**Bismuth-doped crystals: substitution energy, distance to the site's neighbours and change in volume per atom**

We calculated the substitution energy, distance to the site's neighbours and change in volume per atom of 14 bismuth-doped crystals with SevenNet-0, using SevenNet. The table shows the results.

| crystal | crystal structure | defect | substitution energy (eV) | mean distance to neighbours (Å) | change in volume (%) |
|---|---|---|---|---|---|
| GeO2 | P4_2/mnm | Bi-doped, cell of 24 atoms | 3.56 | 2.138 | 7.06 |
| LiMoC2 | R-3m | Bi-doped, cell of 28 atoms | 4.08 | 2.339 | 6.02 |
| Mg4ZnHgSe2S4 | Cm | Bi-doped, cell of 24 atoms | 2.51 | 2.758 | 4.33 |
| Re3MoTe4S4 | R3m | Bi-doped, cell of 48 atoms | 2.67 | 2.802 | 2.97 |
| UOs2Si2 | I4/mmm | Bi-doped, cell of 40 atoms | 2.95 | 2.707 | 2.50 |
| Ge2Sn3 | R-3m | Bi-doped, cell of 30 atoms | −0.04 | 2.912 | 2.33 |
| Ca4SiGe | P4/mmm | Bi-doped, cell of 24 atoms | −0.65 | 3.286 | 2.14 |
| Pt | fcc | Bi-doped, cell of 27 atoms | 0.07 | 2.919 | 2.13 |
| Mg2Ge | antifluorite | Bi-doped, cell of 48 atoms | 1.22 | 2.993 | 1.46 |
| SiSn | P3m1 | Bi-doped, cell of 24 atoms | 0.74 | 2.709 | 1.29 |
| Si2Sn | I-4m2 | Bi-doped, cell of 30 atoms | 0.81 | 2.683 | 1.09 |
| Al4SbAs3 | Pmm2 | Bi-doped, cell of 32 atoms | 0.69 | 2.730 | 0.49 |
| Sn3PbTe4 | Cmmm | Bi-doped, cell of 32 atoms | 0.29 | 3.181 | 0.49 |
| Ca3PbF8 | P4/mmm | Bi-doped, cell of 48 atoms | 1.14 | 2.397 | −0.77 |

The highest substitution energy belongs to Bi-doped LiMoC2, at 4.08 eV, while Bi-doped Ca4SiGe has the lowest, at −0.65 eV. As a tendency, the substitution energy decreases as the distance to the site's neighbours increases, so crystals with a larger distance to the site's neighbours mostly show a lower substitution energy. Bi-doped Re3MoTe4S4 goes against this tendency: its distance to the site's neighbours is larger than that of Bi-doped Si2Sn (2.802 Å against 2.683 Å), yet its substitution energy is higher (2.67 eV against 0.81 eV). Another exception is found for Bi-doped Mg2Ge. With 2.993 Å, its distance to the site's neighbours is larger than the 2.730 Å of Bi-doped Al4SbAs3, but its substitution energy (1.22 eV) is higher than that of Bi-doped Al4SbAs3 (0.69 eV). The distance to the site's neighbours is almost equal for Bi-doped UOs2Si2 and Bi-doped Si2Sn, at 2.707 Å and 2.683 Å, while the substitution energy differs clearly, at 2.95 eV and 0.81 eV.

The defect energies are for neutral defects, with atoms exchanged with the pure elements.